In FLEUR, we ran LDA (VWN) calculations on 16 crystals that contain oxygen. The table holds the resulting band gaps. Note the two steps: the structures were relaxed with PBE, and the properties were calculated afterwards with a different method. You do not need a calculation for the mean atomic mass: it is determined by the formula alone.

```
crystal              mean atomic mass (u)  band gap (eV)
Li2O (antifluorite)                    10            4.8
CuO (rock salt)                        40            0.0
ScAlO3 (I4/mcm)                        24            2.7
FeRuSb2O6 (C2/m)                       50            0.0
NaLaTi2O6 (P4/mmm)                     35            1.8
LaLu2ScO6 (P3m1)                       63            3.4
Zr2HfNbO8 (P-4m2)                      48            0.0
BaTiO3 (R3m)                           47            2.5
PbBiSbO6 (P312)                        70            0.8
LaLuO3 (P3m1)                          72            4.0
ScTaO4 (P-4m2)                         48            2.5
MgZnRh4O8 (F-43m)                      45            0.7
LaAuO2 (P-6m2)                         92            0.0
NaLaHf2O6 (P4/mmm)                     61            3.4
ZnO (rock salt)                        41            0.7
CaTi2SnO6 (P4/mmm)                     35            1.6
```

If you sort the crystals by mean atomic mass, the band gap column shows no clear pattern.